## Density and minimum optical phonon frequency of crystals that contain arsenic, calculated values

Listed in this table are 10 crystals that contain arsenic, together with their density and minimum optical phonon frequency. All values were calculated with SevenNet-0+D3(BJ) using SevenNet 0.13.0.

| crystal | structure | density (g/cm³) | min. optical phonon at Γ (cm⁻¹) |
|---|---|---|---|
| AlGaSbAs | Pmm2 | 4.7 | 73 |
| Ga2AsP | R3m | 4.8 | 74 |
| AsI3 | R-3 | 5.0 | 34 |
| GaIn4Sb3As2 | Cm | 5.6 | 38 |
| Al2InAs2P | Cm | 4.1 | 74 |
| Al3Ga4As7 | C2 | 4.6 | 73 |
| Bi3AsO7 | P-1 | 8.7 | 44 |
| AuBiAsBr | R3m | 7.5 | −63 |
| AgAsNF | R3m | 6.9 | −65 |
| AlGa4As4P | R3m | 4.7 | 42 |

The density ranges from 4.1 g/cm³ for Al2InAs2P to 8.7 g/cm³ for Bi3AsO7. In general, a higher minimum optical phonon frequency is accompanied by a lower density, though the relation is not strict. An exception is found in Bi3AsO7 and AsI3. The minimum optical phonon frequency of Bi3AsO7 is higher (44 cm⁻¹ against 34 cm⁻¹), but its density, at 8.7 g/cm³, is higher than that of AsI3, at 5.0 g/cm³. Taking separately the 4 crystals that contain aluminium, one obtains a mean density of 4.5 g/cm³. The remaining crystals give 6.4 g/cm³.

By convention, an imaginary phonon frequency is reported in the table as a negative value. A structure that shows one is not stable in this form.